The table lists mean nearest-neighbour distance, minimum direct gap and electron affinity for 10 films that contain zinc, all computed with PBEsol in GPAW 26.7.0.

<table>
<tr><th>crystal</th><th>crystal structure</th><th>film</th><th>mean nearest-neighbour distance (Å)</th><th>minimum direct gap (eV)</th><th>electron affinity (eV)</th></tr>
<tr><td>ZnCd2Te2Se(010)</td><td>Imm2</td><td>6.6 Å</td><td>2.616</td><td>1.151</td><td>4.02</td></tr>
<tr><td>Zn2CdO3(110)</td><td>Cmc2_1</td><td>10.1 Å</td><td>1.964</td><td>0.755</td><td>5.06</td></tr>
<tr><td>HgZnTe2(11-20)</td><td>R3m</td><td>4.4 Å</td><td>2.610</td><td>1.765</td><td>3.52</td></tr>
<tr><td>Na4ZnCdS4(001)</td><td>I222</td><td>5.4 Å</td><td>2.574</td><td>2.301</td><td>2.61</td></tr>
<tr><td>ZnS(11-20)</td><td>P6_3mc</td><td>5.7 Å</td><td>2.263</td><td>2.688</td><td>3.48</td></tr>
<tr><td>ZnBe3Cd2Te3Se3(10-10)</td><td>P31m</td><td>12.2 Å</td><td>2.335</td><td>1.696</td><td>3.74</td></tr>
<tr><td>ZnTe(10-10)</td><td>P6_3mc</td><td>12.4 Å</td><td>2.552</td><td>0.475</td><td>3.94</td></tr>
<tr><td>ZnInAgTe3(010)</td><td>Cm</td><td>4.5 Å</td><td>2.615</td><td>1.392</td><td>3.71</td></tr>
<tr><td>Zn3HgS4(010)</td><td>Cm</td><td>5.8 Å</td><td>2.296</td><td>2.153</td><td>3.92</td></tr>
<tr><td>MgZnSe2(11-20)</td><td>P3m1</td><td>4.1 Å</td><td>2.405</td><td>2.912</td><td>3.34</td></tr>
</table>

Where the minimum direct gap is larger, the electron affinity is mostly smaller. Zn3HgS4(010) breaks the pattern relative to ZnInAgTe3(010), with a larger minimum direct gap (2.153 eV vs 1.392 eV) but a larger electron affinity (3.92 eV vs 3.71 eV). MgZnSe2(11-20) has the largest minimum direct gap (2.912 eV), ZnTe(10-10) the smallest (0.475 eV).